## Band gap and ionisation energy of sheets that contain tellurium

Below are 8 sheets that contain tellurium. The band gap and ionisation energy in the table come from PBEsol+D3 calculations run in GPAW. The crystal structures were relaxed with r2SCAN+D3(BJ) beforehand, and these calculations use those geometries.

```
crystal              form  band gap (eV)  ionisation energy (eV)
Sb4Te5Se         2 layers           0.34                   4.848
In2Te5           2 layers           0.90                   4.969
Bi2Sb2Te5Se      3 layers           0.29                   4.974
GaTe             2 layers           1.33                   4.994
In2TeSe          2 layers           0.78                   5.225
BiSbTeSe2    single layer           0.83                   5.418
Sn3TeSe8         2 layers           0.24                   5.516
GaIn5Te3Se3  single layer           1.44                   5.621
```

I could not find a consistent link between the ionisation energy and the band gap in these data. Compare Bi2Sb2Te5Se and GaTe: almost equal in ionisation energy (4.974 eV vs. 4.994 eV), yet the band gap differs clearly (0.29 eV vs. 1.33 eV). The ionisation energy ranges from 4.848 eV for Sb4Te5Se up to 5.621 eV for GaIn5Te3Se3.